**Calculated band gap, effective hole mass and effective electron mass of crystals that contain selenium**

We calculate the band gap, effective hole mass and effective electron mass of 9 crystals that contain selenium. We use PBEsol and run the calculations in SIESTA. The table below shows the results. Before these calculations we relax all structures with HSE06.

| crystal | band gap (eV) | hole mass (mₑ) | electron mass (mₑ) |
|---|---|---|---|
| Zn4AlGaAg2Se8 (Amm2) | 0.907 | 0.25 | 0.093 |
| Zn2GaAgSe4 (I-42m) | 0.740 | 0.21 | 0.076 |
| Zn4CdSe3S2 (R3m) | 1.310 | 0.27 | 0.111 |
| HfCu2Se3 (C2/m) | 0.648 | 0.47 | 0.967 |
| CuBSe2 (I-42d) | 1.673 | 0.40 | 0.400 |
| ScAgSeS (R3m) | 1.079 | 0.30 | 1.200 |
| MgZnSe2 (I-42d) | 1.996 | 0.36 | 0.141 |
| MgZn3Se4 (Cc) | 1.631 | 0.35 | 0.120 |
| Zn2AlAgSe4 (I-42m) | 1.121 | 0.30 | 0.111 |

The table shows a trend. The effective hole mass is usually larger in crystals whose effective electron mass is larger. An exception is ScAgSeS against MgZnSe2: ScAgSeS has the larger effective electron mass of the two (1.200 mₑ against 0.141 mₑ), yet its effective hole mass of 0.30 mₑ is smaller than that of MgZnSe2 (0.36 mₑ). Group the crystals. Those that contain zinc (6 of them) average 0.109 mₑ in effective electron mass. The remaining ones average 0.856 mₑ.